Here I have collected density of states near the Fermi level, mean nearest-neighbour distance and density for 16 crystals that contain bromine. All values were calculated with PBEsol, using VASP.

```
crystal               DOS within 0.2 eV of the Fermi level (states/eV per atom)  mean nearest-neighbour distance (Å)  density (g/cm³)
RbAu3IBrCl2 (P4/mmm)                                                       0.25                                2.802            7.367
Bi2Sb2P3Br3 (Cm)                                                           0.28                                2.596            5.702
BBr3 (P6_3/m)                                                              0.34                                2.344            3.760
CaSbBr (Fdd2)                                                              0.35                                2.916            4.454
GaAuBrN (R3m)                                                              0.38                                2.338            8.600
AlCuBrN (R3m)                                                              0.39                                2.046            4.668
Tl2PBr (P4/mmm)                                                            0.42                                3.197            8.640
KTiPBr (R3m)                                                               0.50                                2.708            3.502
NiAgPBr (R3m)                                                              0.62                                2.359            6.490
AgHgBr2 (R3m)                                                              0.65                                2.706            5.956
CoAgBr2 (R3m)                                                              0.66                                2.439            5.677
VMnBi2Br2 (Pm)                                                             0.67                                2.626            7.523
MgVPBr (Pmm2)                                                              0.67                                2.424            3.184
LuBr2 (fluorite)                                                           0.86                                2.938            7.119
Cu2Br3 (R-3c)                                                              0.96                                2.560            5.841
NiBr3 (R-3c)                                                               0.98                                2.419            5.583
```

There is no clear link between density and density of states near the Fermi level in this set. A pair close in density but not in density of states near the Fermi level is AgHgBr2 and Cu2Br3: density 5.956 g/cm³ and 5.841 g/cm³, density of states near the Fermi level 0.65 states/eV per atom and 0.96 states/eV per atom.

Whether all of these crystals can be made is not something these calculations can tell. Some exist only on paper.